The following values of density of states near the Fermi level, distance to the site's neighbours, substitution energy and change in volume per atom were obtained by calculation for 16 tin-doped crystals. All calculations used HSE06 as implemented in the unnamed code.

```
crystal      crystal structure                      defect  DOS within 0.4 eV of the Fermi level (states/eV per atom)  mean distance to neighbours (Å)  substitution energy (eV)  change in volume (%)
V3Ge                     Pm-3n  Sn-doped, cell of 32 atoms                                                        0.8                             2.74                       1.2                   1.5
AgPt3               Cu3Au type  Sn-doped, cell of 32 atoms                                                        0.6                             2.80                      −1.9                   0.4
Nb4Al3                  P6/mmm  Sn-doped, cell of 28 atoms                                                        0.6                             2.87                       1.1                   1.2
Ti3In                 P6_3/mmc  Sn-doped, cell of 24 atoms                                                        0.6                             2.92                      −0.8                  −0.2
TiPt3               Cu3Au type  Sn-doped, cell of 32 atoms                                                        0.6                             2.82                       2.4                   1.2
TiSe                 NiAs type  Sn-doped, cell of 36 atoms                                                        0.5                             2.75                       4.2                   4.8
Y5Si3                 P6_3/mcm  Sn-doped, cell of 32 atoms                                                        0.4                             3.26                       0.0                   1.3
Ti2SbP                P6_3/mmc  Sn-doped, cell of 32 atoms                                                        0.4                             2.83                       0.9                   0.1
Nb2GaC                P6_3/mmc  Sn-doped, cell of 32 atoms                                                        0.3                             3.01                       0.5                   1.2
Ti2GaN                P6_3/mmc  Sn-doped, cell of 32 atoms                                                        0.3                             2.91                       0.5                   1.2
BaMg2Ge2                I4/mmm  Sn-doped, cell of 25 atoms                                                        0.3                             2.84                       0.9                   1.1
La2MgZn3Al4              P-4m2  Sn-doped, cell of 30 atoms                                                        0.3                             2.74                       0.0                   1.2
PtSi                      Pnma  Sn-doped, cell of 32 atoms                                                        0.2                             2.82                       4.6                   3.0
BaCu4As2                  R-3m  Sn-doped, cell of 28 atoms                                                        0.2                             2.67                       1.2                   2.1
La2BiO2                 I4/mmm  Sn-doped, cell of 25 atoms                                                        0.2                             3.94                       0.7                   0.3
V2O3                      R-3c  Sn-doped, cell of 40 atoms                                                        0.0                             2.06                       4.2                   1.6
```

In general, the change in volume per atom is larger where the substitution energy is higher. Compared with Sn-doped Y5Si3, Sn-doped Ti2SbP has a higher substitution energy, 0.9 eV against 0.0 eV. Its change in volume per atom, however, is smaller: 0.1 % against 1.3 %. Among these crystals the substitution energy is highest for Sn-doped PtSi (4.6 eV) and lowest for Sn-doped AgPt3 (−1.9 eV).